For 8 crystals of space group R3 that contain oxygen, the effective electron masses were calculated with WC using Quantum ESPRESSO 7.5, and the results are collected in the table. The geometries came from an earlier relaxation with PBEsol. The mean atomic mass was derived from the formula of each crystal rather than calculated.

| crystal | electron mass (mₑ) | mean atomic mass (u) |
|---|---|---|
| Hf2ZnCdO6 | 0.404 | 63.08 |
| ZnCdSn2O6 | 0.170 | 51.12 |
| AlFeBi2O6 | 3.472 | 59.68 |
| AlGa2InO6 | 0.248 | 37.72 |
| NaLiBi2O6 | 0.524 | 54.39 |
| Mg2GeSnO6 | 0.310 | 33.59 |
| Y3AlO6 | 0.528 | 38.97 |
| Li2NbAsO6 | 1.103 | 27.77 |

The largest effective electron mass in the table was found for AlFeBi2O6 (3.472 mₑ), the smallest effective electron mass for ZnCdSn2O6 (0.170 mₑ). Within this set, knowing the effective electron mass of a crystal said little about its mean atomic mass. Although their effective electron mass was almost equal, at 0.524 mₑ for NaLiBi2O6 and 0.528 mₑ for Y3AlO6, the mean atomic mass differed clearly, with 54.39 u for NaLiBi2O6 and 38.97 u for Y3AlO6.